The table lists the density and formation energy of 6 crystals of space group P-4m2, calculated with PBE in the unnamed code.

| crystal | density (g/cm³) | formation energy (eV/atom) |
|---|---|---|
| HfTi3S8 | 4.24 | −1.035 |
| ScGaN2 | 4.49 | −0.938 |
| Sn2PbP2 | 6.59 | 0.107 |
| Tl6BiSb5 | 7.10 | 0.149 |
| La2ZnNiSb4 | 7.30 | −0.724 |
| GeSnPb14 | 7.61 | 0.247 |

A higher density mostly goes with a higher formation energy. La2ZnNiSb4 departs from this trend: its density of 7.30 g/cm³ exceeds the 6.59 g/cm³ of Sn2PbP2, yet its formation energy of −0.724 eV/atom is lower than the 0.107 eV/atom of Sn2PbP2.